# Survey of outward shift of the neighbours and maximum shift of a host atom across silicon vacancies

We consider 14 silicon vacancies. Their outward shift of the neighbours and maximum shift of a host atom were computed in LAMMPS 22 Jul 2025 at the Tersoff level and are listed below.

| crystal | crystal structure | defect | mean outward shift of neighbours (Å) | max. shift of a host atom (Å) |
|---|---|---|---|---|
| Si9Ge5 | C2 | Si vacancy (site 2 of 5), cell of 27 atoms | 0.199 | 0.262 |
| Si7Ge5 | Cm | Si vacancy (site 5 of 7), cell of 35 atoms | 0.178 | 0.267 |
| Si13Ge3 | Cm | Si vacancy (site 11 of 13), cell of 31 atoms | 0.169 | 0.816 |
| Si4Ge3 | Cm | Si vacancy (site 2 of 8), cell of 27 atoms | 0.140 | 0.151 |
| SiGe3 | C2/m | Si vacancy (next to 4 Ge), cell of 31 atoms | 0.108 | 0.120 |
| SiO2 | P6_322 | Si vacancy, cell of 35 atoms | −0.044 | 0.343 |
| Si | R-3 | Si vacancy (site 2 of 2), cell of 31 atoms | −0.387 | 1.123 |
| Si3C | Pm | Si vacancy (site 2 of 9), cell of 23 atoms | −0.445 | 0.895 |
| Si2Ge5 | C2/m | Si vacancy (next to 3 Ge and 1 Si), cell of 27 atoms | −0.461 | 1.139 |
| Si7C | C2/m | Si vacancy (site 5 of 7), cell of 31 atoms | −0.504 | 1.927 |
| Si5Ge2 | R3m | Si vacancy (site 3 of 10), cell of 41 atoms | −0.590 | 2.476 |
| Si7Ge | Amm2 | Si vacancy (site 3 of 5), cell of 31 atoms | −0.620 | 2.505 |
| Si9Ge | Cm | Si vacancy (site 6 of 9), cell of 29 atoms | −0.622 | 2.504 |
| Si3Ge | P3m1 | Si vacancy (next to 4 Si), cell of 71 atoms | −0.624 | 2.566 |

Among these crystals, the outward shift of the neighbours of the Si vacancy in Si9Ge5 is largest, namely 0.199 Å. That of the Si vacancy in Si3Ge is smallest, namely −0.624 Å. An inverse trend is visible. Crystals with a larger maximum shift of a host atom mostly show a smaller outward shift of the neighbours. Not every pair follows this. The Si vacancy in Si7Ge5 has a maximum shift of a host atom of 0.267 Å, and the Si vacancy in SiGe3 one of 0.120 Å. The outward shift of the neighbours of the Si vacancy in Si7Ge5 is larger, however, at 0.178 Å compared with 0.108 Å.